The table lists the formation energy, density and volume per atom of 12 crystals of space group P6/mmm that contain magnesium. I calculated all values with PBEsol in VASP.

```
crystal   formation energy (eV/atom)  density (g/cm³)  volume per atom (Å³)
Mg3ScB8                      -0.3383             2.96                   9.5
MgMn6Ge6                     -0.2189             7.41                  13.6
MgSc3B8                      -0.6947             3.48                   9.8
MgCdC12                       0.1627             2.79                  11.9
MgGa6Ir6                     -0.2716            13.04                  15.6
YMg2                         -0.0756             3.00                  25.3
LaMg2Al3                     -0.1765             3.46                  21.5
MgB2                         -0.1399             2.68                   9.5
YMg3Si2                      -0.1559             2.98                  20.2
MgGa6Fe6                     -0.2232             7.44                  13.4
MgGa6Co6                     -0.2441             7.93                  12.8
CaMg9Co2                      0.0977             2.37                  22.0
```

The density and the formation energy tend to move in opposite directions in this set. MgMn6Ge6 does not follow this: its density is higher than that of Mg3ScB8 (7.41 g/cm³ against 2.96 g/cm³), yet its formation energy is higher (-0.2189 eV/atom against -0.3383 eV/atom). The 3 crystals that contain boron have a mean formation energy of -0.3910 eV/atom, the others a mean of -0.1228 eV/atom. The formation energy is highest for MgCdC12 (0.1627 eV/atom) and lowest for MgSc3B8 (-0.6947 eV/atom). Although MgSc3B8 and LaMg2Al3 match closely in density (3.48 g/cm³ against 3.46 g/cm³), their formation energy is clearly different (-0.6947 eV/atom against -0.1765 eV/atom).